PBE+D3(BJ) calculations in Quantum ESPRESSO gave the defect formation energy and gap between filled and empty levels listed here for 8 point defects in crystals that contain iodine.

```json
[
  {"crystal": "LaIO", "crystal structure": "P4/nmm", "defect": "La vacancy, cell of 23 atoms", "defect formation energy (eV)": 11.620, "gap between filled and empty levels (eV)": 0.0},
  {"crystal": "SbSI", "crystal structure": "Pnma", "defect": "Sb vacancy, cell of 23 atoms", "defect formation energy (eV)": 3.727, "gap between filled and empty levels (eV)": 0.0},
  {"crystal": "CdHgI4", "crystal structure": "P-4m2", "defect": "H interstitial, cell of 25 atoms", "defect formation energy (eV)": 1.577, "gap between filled and empty levels (eV)": 0.0},
  {"crystal": "InAgI4", "crystal structure": "P2/m", "defect": "H interstitial, cell of 25 atoms", "defect formation energy (eV)": 1.028, "gap between filled and empty levels (eV)": 0.0},
  {"crystal": "CdPbI4", "crystal structure": "P3m1", "defect": "Cd-on-Pb antisite, cell of 24 atoms", "defect formation energy (eV)": 0.244, "gap between filled and empty levels (eV)": 1.9},
  {"crystal": "Sb2SeSI2", "crystal structure": "P2_1/m", "defect": "Se-on-S antisite, cell of 24 atoms", "defect formation energy (eV)": 0.223, "gap between filled and empty levels (eV)": 1.3},
  {"crystal": "LiAgAu2I8", "crystal structure": "P-1", "defect": "Ag-on-Au antisite (site 1 of 2), cell of 24 atoms", "defect formation energy (eV)": 0.088, "gap between filled and empty levels (eV)": 0.1},
  {"crystal": "PI3", "crystal structure": "R-3", "defect": "F interstitial, cell of 33 atoms", "defect formation energy (eV)": -1.955, "gap between filled and empty levels (eV)": 0.3}
]
```

Crystals with a larger gap between filled and empty levels mostly have a lower defect formation energy. The trend fails for the Cd-on-Pb antisite in CdPbI4 against the Ag-on-Au antisite in LiAgAu2I8. With the larger gap between filled and empty levels (1.9 eV against 0.1 eV), the Cd-on-Pb antisite in CdPbI4 has the higher defect formation energy (0.244 eV against 0.088 eV).

The defects are neutral, and their energies are for atoms exchanged with the pure elements.